**Crystals that contain oxygen: band gaps**

We calculated band gaps for 16 crystals that contain oxygen with RPBE, using GPAW 26.7.0. The table gives the results. The calculations use structures relaxed with PBEsol. The mean atomic mass is not a calculated result but follows from the formula.

```
crystal	structure	mean atomic mass (u)	band gap (eV)
ZrSnPb2O6	Amm2	72	2.4
WO2	rutile	72	0.0
KLuHf2O6	Pmm2	67	4.0
AgO	P4_2/mmc	62	0.0
RhAgO2	R-3m	61	0.5
Zr3HfO8	P1	48	3.6
Zn3CdSn2O8	Imm2	48	0.8
NbSbO5	Cmc2_1	42	2.5
SrHfAl2O6	P4/mmm	42	2.3
ZrO2	P4_2/mnm	41	3.7
SnSiO4	C222_1	35	3.2
ScInSiGeO7	P1	34	3.6
SrCaLi4Nb4O14	Amm2	31	2.1
ScAlGa2O6	Cm	31	3.2
Li2NbAsO6	R3	28	3.0
V2O5	I4/mmm	26	0.0
```

No clear link between the band gap and the mean atomic mass appears here. The mean band gap is 3.3 eV for the 3 crystals that contain hafnium and 1.9 eV for the remainder. The band gaps here come from RPBE, which usually gives smaller values than measurement.